Densities of states near the Fermi level for a set of crystals of space group P-6m2

Listed below are the calculated densities of states near the Fermi level of 13 crystals of space group P-6m2. The calculations were done with PBE in FLEUR. Before these calculations, the structures were relaxed with a different method, PBEsol. The mean atomic mass is given for reference. It depends only on the formula and was not computed.

\begin{tabular}{lrr}
\hline
crystal & mean atomic mass (u) & DOS within 0.2 eV of the Fermi level (states/eV per atom) \\
\hline
Mg7Sn & 36.11 & 0.458 \\
SrMgSi & 46.67 & 0.510 \\
V6SiGe & 50.80 & 1.202 \\
ZrMo3N4 & 54.39 & 0.438 \\
Cu3AsP & 59.31 & 0.759 \\
TiWN2 & 64.93 & 0.207 \\
TaVN2 & 64.98 & 0.088 \\
Mn3Fe3Sn2 & 71.22 & 0.772 \\
WMoC2 & 75.95 & 0.168 \\
In2Ni3Cu & 78.21 & 0.523 \\
W2MoN3 & 84.28 & 0.529 \\
TaCo6W & 89.80 & 0.942 \\
In6AgHg & 124.67 & 0.395 \\
\hline
\end{tabular}

Knowing the density of states near the Fermi level of a crystal in this set tells one little about its mean atomic mass. Averaged over the 4 crystals that contain nitrogen, the density of states near the Fermi level is 0.316 states/eV per atom. For the others, the mean is 0.637 states/eV per atom.